We calculated the band gaps of 9 crystals that contain caesium with PBE0@PBE, using GPAW 26.7.0. The values are collected below. Before these calculations, all structures had been relaxed with r2SCAN. The mean atomic mass is not a calculated result. It follows from the formula.

| crystal | mean atomic mass (u) | band gap (eV) |
|---|---|---|
| CsZnAs3O6 (R3) | 47 | 5.02 |
| Cs3Mg3BrCl8 (Cm) | 56 | 6.75 |
| CsK2P (Heusler) | 61 | 2.52 |
| Cs2LiLaCl6 (Fm-3m) | 62 | 7.33 |
| Cs2RbBiCl6 (Fm-3m) | 77 | 5.66 |
| CsNaGe2Br6 (Pm) | 78 | 4.60 |
| CsAuCl3 (I4/mmm) | 87 | 1.96 |
| CsSnIBr2 (P4/mmm) | 108 | 1.55 |
| CsAuI3 (I4/mmm) | 142 | 1.70 |

Sorting by band gap roughly reverses the order by mean atomic mass: a larger band gap mostly goes with a lower mean atomic mass. Compare Cs2LiLaCl6 and CsZnAs3O6: the band gap of Cs2LiLaCl6 is larger (7.33 eV against 5.02 eV), while its mean atomic mass of 62 u is higher than the 47 u of CsZnAs3O6.

Calculations of this kind do not show whether all of these crystals can be made. Some exist only on paper.